The table below lists the mean nearest-neighbour distance and density of states near the Fermi level of 9 crystals of space group C222, calculated with PBE in CP2K 2026.2. Mean atomic masses were taken from the formulas, not from the calculations.

| crystal | mean nearest-neighbour distance (Å) | mean atomic mass (u) | DOS within 0.2 eV of the Fermi level (states/eV per atom) |
|---|---|---|---|
| Ti2CrSi6 | 2.50 | 35 | 0.364 |
| Ta2CrSi6 | 2.52 | 65 | 0.396 |
| Ta2MoSi6 | 2.56 | 70 | 0.307 |
| Ta2WSi6 | 2.56 | 79 | 0.279 |
| Ti2Al4W3 | 2.68 | 84 | 0.776 |
| Al4Ni2W3 | 2.55 | 86 | 0.758 |
| Al4Pt2W3 | 2.65 | 117 | 0.724 |
| PdPtSn8 | 2.85 | 125 | 0.410 |
| AuPdSn8 | 2.87 | 125 | 0.435 |

In most cases a crystal with a higher mean atomic mass than another also has a larger mean nearest-neighbour distance. One pair that goes against it is Al4Ni2W3 (mean atomic mass 86 u, mean nearest-neighbour distance 2.55 Å) and Ta2MoSi6 (mean atomic mass 70 u, mean nearest-neighbour distance 2.56 Å). Al4Ni2W3 has the higher mean atomic mass, yet its mean nearest-neighbour distance is smaller.